# Computed change in volume per atom and distance to the site's neighbours for a set of point defects in crystals that contain oxygen

The change in volume per atom and distance to the site's neighbours given here for 10 point defects in crystals that contain oxygen were obtained by calculation, with PET-OMat-S as the method and UPET as the code.

```
crystal,crystal structure,defect,change in volume (%),mean distance to neighbours (Å)
BaSrTi2O6,R3m,"Fe-doped, cell of 40 atoms",-0.27,2.0437
Cu2O,Pn-3m,"Cd-doped, cell of 24 atoms",3.51,2.2170
AlGaIn2O4,P-3m1,"Si-doped, cell of 32 atoms",-0.79,1.8485
Al2CuO4,spinel,"Co-doped, cell of 28 atoms",0.15,1.9692
MgAlGaO4,Imma,"Sb-doped, cell of 28 atoms",5.11,2.1982
Sr4Ti3O10,I4/mmm,10% N,0.99,1.9808
Cu4SiGeO8,I-4,6.25% N,-0.13,1.7477
AuO,P2_1/c,"N-doped, cell of 32 atoms",0.43,1.9724
CrO2,P4_2/mnm,"Ga-doped, cell of 24 atoms",0.33,1.9813
ZrTi3O8,Pm,"V-doped, cell of 24 atoms",-0.64,1.9020
```

For most pairs of crystals in the table, the one whose change in volume per atom is larger also has the larger distance to the site's neighbours. A counterexample appears with N-doped AuO and Fe-doped BaSrTi2O6: with 0.43 % against -0.27 %, N-doped AuO has the larger change in volume per atom, and still its distance to the site's neighbours is smaller, at 1.9724 Å compared with 2.0437 Å. Among all entries, Cd-doped Cu2O shows the largest distance to the site's neighbours and Cu4SiGeO8 with 6.25% N the smallest distance to the site's neighbours, with values of 2.2170 Å and 1.7477 Å respectively.